Computed density of states near the Fermi level and net spin moment per atom for crystals of space group I-42m

For 7 crystals of space group I-42m, the density of states near the Fermi level and net spin moment per atom were calculated with PBEsol using GPAW 26.7.0, and the results are collected below. All calculations used structures relaxed beforehand with PBE. The calculations say nothing about whether every one of these crystals can be made. Some are purely hypothetical.

| crystal | DOS within 0.2 eV of the Fermi level (states/eV per atom) | net moment per atom (μB) |
|---|---|---|
| CrCu2SnS4 | 0.393 | 0.26 |
| CaRu2PbO6 | 0.657 | 0.28 |
| NiCu2SnS4 | 0.701 | 0.08 |
| MnCu2SnS4 | 0.132 | 0.61 |
| Li2Cu2MoS4 | 0.421 | 0.21 |
| SrCaRu2O6 | 0.584 | 0.33 |
| FeCu2SnS4 | 0.384 | 0.49 |

Across the table, a larger net spin moment per atom generally occurs with a lower density of states near the Fermi level. Exceptions exist. One is CaRu2PbO6, whose net spin moment per atom of 0.28 μB is larger than the 0.21 μB of Li2Cu2MoS4, while its density of states near the Fermi level of 0.657 states/eV per atom is higher than the 0.421 states/eV per atom of Li2Cu2MoS4. The net spin moment per atom is largest for MnCu2SnS4, at 0.61 μB, and smallest for NiCu2SnS4, at 0.08 μB.